# Band gaps of crystals of space group I-4m2 that contain boron

This page collects 7 crystals of space group I-4m2 that contain boron together with their band gaps, which we calculated with revPBE using FLEUR MaX-R8.1. Structure relaxation was done separately with PBEsol before the calculations shown here. Unlike the other columns, the mean atomic mass comes straight from the formula rather than from the calculations.

```
crystal   mean atomic mass (u)  band gap (eV)
FePtB2                    68.1           0.00
Al2BAs3                   48.3           0.84
FeCoB2                    34.1           0.00
Al2BP3                    26.3           0.89
AlB2N3                    15.1           3.22
Al2BAsP2                  33.6           0.71
AlB2As3                   45.6           0.62
```

There is a general tendency for the mean atomic mass to be lower in crystals whose band gap is larger, with some exceptions. The tendency does not hold for Al2BAs3 and FeCoB2. Although the band gap of Al2BAs3 is larger (0.84 eV against 0.00 eV), its mean atomic mass is higher than that of FeCoB2 (48.3 u against 34.1 u).

Measured band gaps are usually larger than those calculated with revPBE.